The following table gives volume per atom and density for 15 crystals of space group P-4m2 that contain carbon. Each value is a calculated one. The method is MACE-MPA-0, and the program is MACE.

| crystal | volume per atom (Å³) | density (g/cm³) |
|---|---|---|
| Mg2Co3Pt3C2 | 12.540 | 11.1 |
| SiC3 | 8.150 | 3.3 |
| Mn3In2Ru3C2 | 13.347 | 9.0 |
| Ca3Hf3Al2C2 | 20.263 | 6.0 |
| ScInHgC2 | 17.808 | 7.2 |
| Mg2Co3Ni3C2 | 10.864 | 6.5 |
| TaSiC2 | 12.109 | 8.0 |
| Al2Fe3Mo3C2 | 12.336 | 7.2 |
| ScZnGaC2 | 14.027 | 4.8 |
| ScZnTlC2 | 16.377 | 6.9 |
| ScInCdC2 | 17.509 | 5.6 |
| GeSn2C | 22.251 | 6.0 |
| Mg2Co3Pd3C2 | 12.309 | 7.7 |
| ScZnAuC2 | 14.836 | 7.4 |
| La3Zr3In2C2 | 23.081 | 6.8 |

In this table, the density of Mg2Co3Pt3C2 is the highest, at 11.1 g/cm³. That of SiC3 is the lowest, at 3.3 g/cm³. We find no clear link between the volume per atom and the density here.

Density is the mean atomic mass divided by the volume per atom. With mass in u and volume in Å³, the quotient times 1.6605 gives g/cm³. Mg2Co3Pt3C2 and Al2Fe3Mo3C2 have nearly the same volume per atom, 12.540 Å³ and 12.336 Å³. Their density differs clearly: 11.1 g/cm³ against 7.2 g/cm³. We can split the table in two. The 3 crystals that contain magnesium average 8.4 g/cm³ in density. The others average 6.5 g/cm³. In the series Mg2Co3Ni3C2 6.5 g/cm³, Mg2Co3Pd3C2 7.7 g/cm³, Mg2Co3Pt3C2 11.1 g/cm³, one element moves down its group. The density increases with each step.